**Calculated density of states near the Fermi level, change in volume per atom and substitution energy of point defects in crystals that contain carbon**

This table covers 10 point defects in crystals that contain carbon. For each of them it gives the density of states near the Fermi level, change in volume per atom and substitution energy. The values come from r2SCAN calculations run in VASP.

| crystal | crystal structure | defect | DOS within 0.4 eV of the Fermi level (states/eV per atom) | change in volume (%) | substitution energy (eV) |
|---|---|---|---|---|---|
| Ti6CN5 | C2/m | P-doped, cell of 24 atoms | 0.4 | 4.93 | 4.13 |
| Zr2SnC | P6_3/mmc | Cl-doped, cell of 32 atoms | 0.4 | 1.61 | 1.68 |
| Si4GeC3 | Pmm2 | P-doped, cell of 32 atoms | 0.1 | 3.40 | 0.81 |
| Nb2AsC | P6_3/mmc | Ge-doped, cell of 32 atoms | 0.3 | −0.10 | 0.59 |
| HfTiC | Cmmm | Zr-doped, cell of 24 atoms | 0.6 | 1.86 | 0.40 |
| Zr3VC4 | Pm-3m | Mo-doped, cell of 32 atoms | 0.4 | 0.28 | 0.33 |
| Cr23C6 | Fm-3m | Mn-doped, cell of 29 atoms | 0.8 | −0.33 | 0.12 |
| LaC2 | I4/mmm | S-doped, cell of 24 atoms | 0.3 | 1.74 | −0.71 |
| TaNb2C3 | P-3m1 | Ti-doped, cell of 24 atoms | 0.3 | −0.73 | −0.91 |
| Si3C | P3m1 | B-doped, cell of 36 atoms | 0.1 | −2.61 | −1.19 |

- P-doped Ti6CN5 has the largest change in volume per atom of the table, 4.93 %. B-doped Si3C has the smallest, −2.61 %.
- Crystals with a larger change in volume per atom mostly have a higher substitution energy as well.
- Compare S-doped LaC2 with Ge-doped Nb2AsC. S-doped LaC2 has the larger change in volume per atom of the two, 1.74 % against −0.10 %. Its substitution energy is still lower, −0.71 eV against 0.59 eV. This pair is an exception.

Defect charge: neutral. Reference for exchanged atoms: the pure elements.